Computed formation energy and volume per atom for a set of crystals that contain chlorine

The table below lists the formation energy and volume per atom of 12 crystals that contain chlorine, as calculated with rVV10 in the unnamed plane-wave code. The mean atomic mass listed for each crystal is fixed by its formula rather than computed.

| crystal | structure | mean atomic mass (u) | formation energy (eV/atom) | volume per atom (Å³) |
|---|---|---|---|---|
| Hg3Bi2S2Cl8 | C2/m | 91.2 | -0.888 | 27.38 |
| MnZnCl4 | C2/m | 43.7 | -1.249 | 22.20 |
| MnFeCl4 | C2/m | 42.1 | -1.045 | 22.08 |
| Mn2PCl | P3m1 | 44.1 | -0.244 | 20.96 |
| Ga2NCl | P-6m2 | 47.2 | -0.404 | 20.59 |
| Sb2H2C9S2Cl2 | P-1 | 28.7 | 0.159 | 17.17 |
| PtIClO8 | R3 | 44.1 | 0.024 | 14.81 |
| TeH5C9ClO | P-1 | 17.2 | -0.130 | 11.97 |
| PdH12C12N2Cl4 | P-1 | 14.0 | -0.264 | 11.49 |
| H5SeC9ClO | P-1 | 14.3 | -0.157 | 11.28 |
| SiH9C3Cl | P2_1/m | 7.8 | -0.382 | 10.65 |
| H7C14N2Cl | P-1 | 9.9 | -0.022 | 10.63 |

The volumes per atom range from 10.63 Å³ for H7C14N2Cl to 27.38 Å³ for Hg3Bi2S2Cl8. When the crystals are compared in pairs, the one with the higher mean atomic mass usually also has the larger volume per atom. Compare Ga2NCl and MnZnCl4: the mean atomic mass is higher for Ga2NCl (47.2 u against 43.7 u), whereas the volume per atom of Ga2NCl is smaller (20.59 Å³ against 22.20 Å³). This does not follow the tendency. For MnZnCl4 and PtIClO8, the mean atomic masses agree closely (43.7 u and 44.1 u), while the volume per atom is 22.20 Å³ for the first and 14.81 Å³ for the second. The mean volume per atom is 12.20 Å³ among the 6 crystals that contain carbon and 21.34 Å³ among those that do not.